## Sheets that contain selenium, computed band gap and mean nearest-neighbour distance

This table holds calculated band gap and mean nearest-neighbour distance for 8 sheets that contain selenium. The calculations used optB88-vdW as implemented in VASP.

```
crystal,form,band gap (eV),mean nearest-neighbour distance (Å)
SiSeS,3 layers,0.2,2.40
HfSeS,3 layers,0.7,2.60
WTeSe,"turned 180°, Te over W",0.7,2.63
TaBiSe4,single layer,0.0,2.64
SnSe2,2 layers,0.6,2.75
Sc2Te2Se,single layer,0.7,2.80
Sb2Te2Se,single layer,0.8,2.98
Bi2Te2Se,single layer,1.0,3.05
```

Where the mean nearest-neighbour distance is larger, the band gap is usually larger too. One case against the trend: for TaBiSe4 the mean nearest-neighbour distance is 2.64 Å and the band gap is 0.0 eV, for HfSeS the mean nearest-neighbour distance is 2.60 Å and the band gap is 0.7 eV. The larger mean nearest-neighbour distance here comes with the smaller band gap. Range of the mean nearest-neighbour distance: from 2.40 Å for SiSeS to 3.05 Å for Bi2Te2Se. WTeSe and TaBiSe4 have nearly the same mean nearest-neighbour distance (2.63 Å and 2.64 Å) but clearly different band gap (0.7 eV and 0.0 eV).